We calculate the minimum direct gaps of 8 crystals of space group R-3m that contain fluorine with r2SCAN+D3(BJ), using GPAW 26.7.0, and collect the values in the table below. All calculations use structures relaxed beforehand with PBE. The formula alone fixes the mean atomic mass, so this column is not a calculated result.

```
crystal	mean atomic mass (u)	minimum direct gap (eV)
LiGaF4	25.44	5.4
NaAsF4	28.98	4.2
LiInF4	32.96	4.8
NaSbF4	36.79	4.1
NaBiF4	51.33	4.9
Cs2ClF	80.07	5.6
Cs2BrF	91.18	4.9
Cs2IF	102.93	4.1
```

Sorting by minimum direct gap leaves the mean atomic mass without a recognizable pattern. In the series Cs2ClF 5.6 eV, Cs2BrF 4.9 eV, Cs2IF 4.1 eV, one element moves down its group from entry to entry, and the minimum direct gap decreases every time.